The effective electron mass, band gap, mean nearest-neighbour distance and effective hole mass of the 6 single layers that contain selenium in the following table are calculated values, obtained with r2SCAN as implemented in VASP.

```
crystal,electron mass (mₑ),band gap (eV),mean nearest-neighbour distance (Å),hole mass (mₑ)
Sc5BiTe7Se2,0.597,1.032,2.8304,0.34
VReSe4,0.617,1.052,2.4764,1.45
W2MoTe4Se2,0.410,1.224,2.6403,0.47
Ge6Pb2Se5S3,0.454,1.344,2.5162,0.48
PdSe2,0.705,1.560,2.4062,1.05
Pb8Se5S3,0.156,1.815,2.7413,0.17
```

The mean nearest-neighbour distance and the effective hole mass tend to move in opposite directions: where the mean nearest-neighbour distance is larger, the effective hole mass is mostly smaller. This is not without exceptions. Sc5BiTe7Se2, whose mean nearest-neighbour distance of 2.8304 Å is larger than that of Pb8Se5S3 (2.7413 Å), has an effective hole mass of 0.34 mₑ, which is larger than the 0.17 mₑ of Pb8Se5S3. The mean nearest-neighbour distance ranges from 2.4062 Å for PdSe2 up to 2.8304 Å for Sc5BiTe7Se2.